# Calculated mean nearest-neighbour distance and net spin moment per atom of sheets that contain germanium

This table contains 13 sheets that contain germanium and their mean nearest-neighbour distance and net spin moment per atom, each calculated with PBEsol in GPAW 26.7.0.

```
crystal,mean nearest-neighbour distance (Å),net moment per atom (μB)
MnGeP2S6,2.16,0.500
MoSiGe2O6,1.86,0.200
MoGeTe3,2.60,0.478
MnGeP2Te6,2.51,0.108
CrGeTe3,2.58,0.599
V2GeO2,1.92,0.411
MnGeP2Se6,2.32,0.500
Mn2GeO2,1.89,1.118
CrMoGe2S6,2.30,0.487
CrMoGe2Te6,2.59,0.587
CrMoGe2Se6,2.43,0.535
CrWGe2Te6,2.60,0.266
Cr2GeSnTe6,2.66,0.600
```

At 1.118 μB, the net spin moment per atom of Mn2GeO2 is the largest in the set. That of MnGeP2Te6, 0.108 μB, is the smallest. The net spin moment per atom and the mean nearest-neighbour distance show no clear relation in this table.